We calculated the effective electron mass, effective hole mass and band gap of 9 crystals that contain selenium with PBE+D3(BJ), running the calculations in Quantum ESPRESSO. The table gathers the results. The structures used here were relaxed beforehand with PBEsol, another method. The mean atomic mass is listed for convenience. It is taken from the formula, not from the calculations.

| crystal | structure | mean atomic mass (u) | electron mass (mₑ) | hole mass (mₑ) | band gap (eV) |
|---|---|---|---|---|---|
| BeSe | zinc blende | 43.99 | 0.3 | 0.357 | 2.612 |
| Be4TeSe3 | P-43m | 50.07 | 0.3 | 0.330 | 2.004 |
| Be2TeSe | P-4m2 | 56.15 | 0.3 | 0.306 | 1.804 |
| Zn8Se3S5 | P3m1 | 57.52 | 0.1 | 0.369 | 1.580 |
| Zn3CdSeS3 | P3m1 | 60.46 | 0.1 | 0.347 | 1.401 |
| Be4Te3Se | P-43m | 62.23 | 0.4 | 0.291 | 1.887 |
| MgCd3Se2S2 | P3m1 | 72.95 | 0.1 | 0.316 | 0.947 |
| Mg3Hg3Se4S2 | Cm | 87.89 | 0.1 | 0.192 | 0.456 |
| Cs2HgSe2 | Pbam | 124.87 | 0.4 | 2.928 | 1.960 |

There is a tendency here, though not a strict law. A larger effective electron mass generally goes with a larger band gap. Not every pair follows this rule. Be4Te3Se has a larger effective electron mass than BeSe (0.4 mₑ against 0.3 mₑ), yet its band gap is smaller: 1.887 eV against 2.612 eV. For band gap, the table runs from 0.456 eV for Mg3Hg3Se4S2 up to 2.612 eV for BeSe. A mean band gap of 1.096 eV for the 4 crystals that contain sulfur stands against 2.053 eV for all the others.